The table lists the minimum direct gaps of 12 crystals that contain copper, calculated with HSE06 in VASP. All calculations start from geometries previously relaxed with PBEsol. The mean atomic mass requires no calculation beyond the formula and is given for reference.

| crystal | structure | minimum direct gap (eV) | mean atomic mass (u) |
|---|---|---|---|
| BaCuSb | P6_3/mmc | 0.64 | 107.55 |
| LiIn2CuTe4 | I-4 | 1.51 | 101.32 |
| CdCu2SiTe4 | I-42m | 1.27 | 97.25 |
| In2Cu2Te3S | C2 | 0.97 | 96.45 |
| GaCuTeS | R3m | 1.53 | 73.23 |
| CuAgS | Cmcm | 1.21 | 67.83 |
| CuInS2 | I-42d | 1.22 | 60.62 |
| YInCu2O4 | C2/m | 2.67 | 49.35 |
| CuScO2 | R-3m | 3.77 | 35.12 |
| Cu2SiO3 | Cmc2_1 | 3.22 | 33.86 |
| NaCuO2 | C2/m | 2.82 | 29.63 |
| KCuH2O2 | Pm | 2.47 | 22.78 |

The minimum direct gap ranges from 0.64 eV for BaCuSb to 3.77 eV for CuScO2. In general, the mean atomic mass is lower where the minimum direct gap is larger, although the trend is not strict. The tendency does not hold for LiIn2CuTe4 and CuAgS. Although LiIn2CuTe4 has a larger minimum direct gap (1.51 eV, against 1.21 eV for CuAgS), its mean atomic mass of 101.32 u is higher than the 67.83 u of CuAgS. A mean minimum direct gap of 2.99 eV is found for the 5 entries that contain oxygen, as against 1.19 eV for the others.